For 6 point defects in crystals that contain zinc I have computed the maximum atomic spin moment, maximum shift of a host atom, outward shift of the neighbours and gap between filled and empty levels with PBE, using the unnamed plane-wave code. The results are collected in the table below.

<table>
<tr><th>crystal</th><th>crystal structure</th><th>defect</th><th>max. spin moment of an atom (μB)</th><th>max. shift of a host atom (Å)</th><th>mean outward shift of neighbours (Å)</th><th>gap between filled and empty levels (eV)</th></tr>
<tr><td>ZnRh2O4</td><td>spinel</td><td>Rh vacancy, cell of 55 atoms</td><td>0.1</td><td>0.199</td><td>0.2</td><td>0.017</td></tr>
<tr><td>MgZn2O3</td><td>Cmc2_1</td><td>Zn vacancy (site 1 of 2), cell of 23 atoms</td><td>0.4</td><td>0.214</td><td>0.2</td><td>0.000</td></tr>
<tr><td>Zn2SnO4</td><td>spinel</td><td>Zn vacancy, cell of 27 atoms</td><td>0.2</td><td>0.245</td><td>0.2</td><td>0.000</td></tr>
<tr><td>K4ZnAs2</td><td>R-3m</td><td>K vacancy (9-fold site), cell of 27 atoms</td><td>0.1</td><td>0.367</td><td>-0.1</td><td>0.000</td></tr>
<tr><td>V2ZnO6</td><td>C2</td><td>Zn-on-V antisite, cell of 36 atoms</td><td>0.7</td><td>0.604</td><td>0.3</td><td>0.188</td></tr>
<tr><td>MgZnGe4O10</td><td>Amm2</td><td>Ge vacancy (site 2 of 2), cell of 47 atoms</td><td>0.8</td><td>1.036</td><td>0.3</td><td>0.124</td></tr>
</table>

By and large, outward shift of the neighbours and gap between filled and empty levels move in the same direction in this table.